Volume per atom and formation energy for crystals of space group P3m1 that contain sulfur

This memo covers 11 crystals of space group P3m1 that contain sulfur. Their volume per atom and formation energy were calculated with UPET 0.3.1 using PET-MAD-S 1.6, and the results are tabulated below.

| crystal | volume per atom (Å³) | formation energy (eV/atom) |
|---|---|---|
| YAuS2 | 24.3 | -1.2674 |
| Zn2Cd2SeS3 | 23.2 | -0.8718 |
| Cd6SeS5 | 25.9 | -0.8142 |
| Zn2Cd3HgS6 | 23.5 | -0.7635 |
| MgZn2Hg3S6 | 23.3 | -0.7014 |
| ZnPbS2 | 26.3 | -0.6867 |
| GaCuS2 | 18.8 | -0.6302 |
| InCuSeS | 23.0 | -0.5182 |
| MgCu7Se2S6 | 18.5 | -0.4185 |
| Hg4Pb2Te3S3 | 34.0 | -0.2688 |
| Hg4SeS3 | 27.0 | -0.2291 |

The formation energy shows no clear dependence on the volume per atom in these results.